# Point defects in crystals that contain zirconium compared by maximum atomic spin moment, distance to the site's neighbours and change in volume per atom

The table below lists the maximum atomic spin moment, distance to the site's neighbours and change in volume per atom of 8 point defects in crystals that contain zirconium, calculated with PBE in Quantum ESPRESSO 7.5.

```
crystal,crystal structure,defect,max. spin moment of an atom (μB),mean distance to neighbours (Å),change in volume (%)
Zr3Ge3N8,R3,"C-doped, cell of 28 atoms",0.504,2.0455,1.7
Zr3HfO8,Pmm2,"N-doped, cell of 24 atoms",0.518,2.0851,0.6
ZrO2,P2_1/c,12.5% Nb,0.395,2.1388,-0.8
ZrWC,P3m1,"Mn-doped, cell of 27 atoms",2.458,2.1564,-2.2
BaZrO3,cubic perovskite,"Sb-doped, cell of 35 atoms",0.167,2.1598,0.7
Mg4ZrN4,P-43m,"Cu-doped, cell of 36 atoms",0.177,2.1639,-0.5
ZrHfO4,I-4m2,"Bi-doped, cell of 30 atoms",0.116,2.2319,2.5
ZrNi5,F-43m,"Hf-doped, cell of 24 atoms",0.284,2.8007,-0.3
```

At 2.458 μB, the maximum atomic spin moment of Mn-doped ZrWC is the largest listed, whereas that of Bi-doped ZrHfO4, at 0.116 μB, is the smallest. Sorting the table by distance to the site's neighbours shows the maximum atomic spin moment changing in the opposite direction in most cases, if not in all. Compare Mn-doped ZrWC with C-doped Zr3Ge3N8. The former has the larger distance to the site's neighbours, 2.1564 Å against 2.0455 Å, but its maximum atomic spin moment is larger, 2.458 μB against 0.504 μB.